The table below collects the calculated mean nearest-neighbour distance, band gap and density of 10 crystals of space group Pnma, obtained with HSE06 in VASP. The mean atomic mass is given by the chemical formula alone and was not calculated.

| crystal | mean nearest-neighbour distance (Å) | band gap (eV) | mean atomic mass (u) | density (g/cm³) |
|---|---|---|---|---|
| LaLuO3 | 2.242 | 6.4 | 72.4 | 8.2 |
| CsPbBr3 | 3.125 | 3.7 | 116.0 | 4.9 |
| TlPbBr3 | 3.110 | 3.4 | 130.3 | 6.2 |
| LaLuS3 | 2.691 | 3.4 | 82.0 | 5.6 |
| CsPbI3 | 3.340 | 3.3 | 144.2 | 5.0 |
| LaLuSe3 | 2.812 | 2.8 | 110.2 | 6.6 |
| AgSbS2 | 2.489 | 2.0 | 73.4 | 5.1 |
| CuSbS2 | 2.350 | 1.7 | 62.4 | 4.9 |
| TiPdSi | 2.469 | 0.0 | 60.8 | 6.9 |
| TiPtSi | 2.459 | 0.0 | 90.3 | 10.3 |

Broadly, the mean nearest-neighbour distance and the mean atomic mass move in the same direction: the larger the one, the higher the other, with some exceptions. For AgSbS2, the mean nearest-neighbour distance of 2.489 Å exceeds the 2.459 Å of TiPtSi, yet its mean atomic mass is lower, 73.4 u against 90.3 u, contrary to the trend.

TiPdSi and LaLuO3 likewise run against the tendency, since TiPdSi combines a larger mean nearest-neighbour distance (2.469 Å versus 2.242 Å for LaLuO3) with a mean atomic mass of 60.8 u, which is lower than the 72.4 u found for LaLuO3. In the series LaLuO3 2.242 Å, LaLuS3 2.691 Å, LaLuSe3 2.812 Å, the mean nearest-neighbour distance increases steadily from one member to the next.